This table holds calculated heat capacity at 300 K and longitudinal speed of sound for 12 crystals of space group R-3m. The method is PBEsol, and the program is VASP 6.6.1.

| crystal | isobaric heat capacity at 300 K (J/(K·mol of atoms)) | longitudinal speed of sound (km/s) |
|---|---|---|
| Nb2VB6 | 16 | 9.650 |
| Lu2ZrB6 | 17 | 7.417 |
| CoPtO2 | 18 | 5.942 |
| LuY2B6 | 18 | 7.734 |
| NaYS2 | 24 | 5.249 |
| KLuS2 | 24 | 4.378 |
| CsYS2 | 24 | 4.412 |
| K4CdP2 | 25 | 3.625 |
| K3Cu3As2 | 25 | 3.385 |
| Bi | 25 | 2.409 |
| TlBiTe2 | 25 | 2.766 |
| TlSbTe2 | 25 | 2.978 |

The longitudinal speed of sound ranges from 2.409 km/s for Bi up to 9.650 km/s for Nb2VB6. Crystals with a higher heat capacity at 300 K mostly have a lower longitudinal speed of sound. Lu2ZrB6 and LuY2B6 are one counterexample. The heat capacity at 300 K of LuY2B6 (18 J/(K·mol of atoms)) is higher than that of Lu2ZrB6 (17 J/(K·mol of atoms)), but the longitudinal speed of sound of LuY2B6 (7.734 km/s) is higher than that of Lu2ZrB6 (7.417 km/s). Of the crystals here, 3 contain boron. The longitudinal speed of sound averages 8.267 km/s among them and 3.905 km/s among the rest.